The table below gives the band gap, ionisation energy and electron affinity of 10 films with (100) faces, as calculated with PBE in VASP. Before these calculations, the structures were relaxed with PBEsol.

```json
[
  {"crystal": "SiGe(100)", "crystal structure": "I-4m2", "film": "7.8 Å, H-capped", "band gap (eV)": 1.11, "ionisation energy (eV)": 4.561, "electron affinity (eV)": 3.447},
  {"crystal": "Sc2GeS4(100)", "crystal structure": "I-4m2", "film": "5.2 Å", "band gap (eV)": 1.00, "ionisation energy (eV)": 4.958, "electron affinity (eV)": 3.954},
  {"crystal": "SrCaO4(100)", "crystal structure": "I422", "film": "7.3 Å", "band gap (eV)": 2.29, "ionisation energy (eV)": 3.624, "electron affinity (eV)": 1.338},
  {"crystal": "Al3In2P5(100)", "crystal structure": "Imm2", "film": "8.0 Å", "band gap (eV)": 1.52, "ionisation energy (eV)": 5.586, "electron affinity (eV)": 4.070},
  {"crystal": "HfTiO4(100)", "crystal structure": "I-4m2", "film": "7.8 Å", "band gap (eV)": 3.04, "ionisation energy (eV)": 6.835, "electron affinity (eV)": 3.796},
  {"crystal": "Al2GaAs3(100)", "crystal structure": "I-4m2", "film": "8.0 Å", "band gap (eV)": 1.07, "ionisation energy (eV)": 5.223, "electron affinity (eV)": 4.156},
  {"crystal": "ZrO2(100)", "crystal structure": "P4_2/nmc", "film": "9.0 Å", "band gap (eV)": 3.03, "ionisation energy (eV)": 5.085, "electron affinity (eV)": 2.060},
  {"crystal": "SrZnNF(100)", "crystal structure": "P4/nmm", "film": "3.7 Å", "band gap (eV)": 0.88, "ionisation energy (eV)": 2.992, "electron affinity (eV)": 2.110},
  {"crystal": "SiGeO4(100)", "crystal structure": "Pmn2_1", "film": "4.2 Å", "band gap (eV)": 0.34, "ionisation energy (eV)": 7.224, "electron affinity (eV)": 6.883},
  {"crystal": "ZrSi3O8(100)", "crystal structure": "Cmmm", "film": "9.1 Å", "band gap (eV)": 1.98, "ionisation energy (eV)": 6.797, "electron affinity (eV)": 4.818}
]
```

The electron affinity and the ionisation energy broadly rise together: the crystals with a larger electron affinity mostly have a higher ionisation energy. This does not hold for Al2GaAs3(100) and HfTiO4(100). The electron affinity of Al2GaAs3(100) is larger (4.156 eV against 3.796 eV), but its ionisation energy is lower, at 5.223 eV against 6.835 eV.

The mean ionisation energy is 6.194 eV among the 3 crystals that contain silicon and 4.900 eV among the others. Of all crystals listed, SiGeO4(100) has the highest ionisation energy, at 7.224 eV, and SrZnNF(100) the lowest, at 2.992 eV.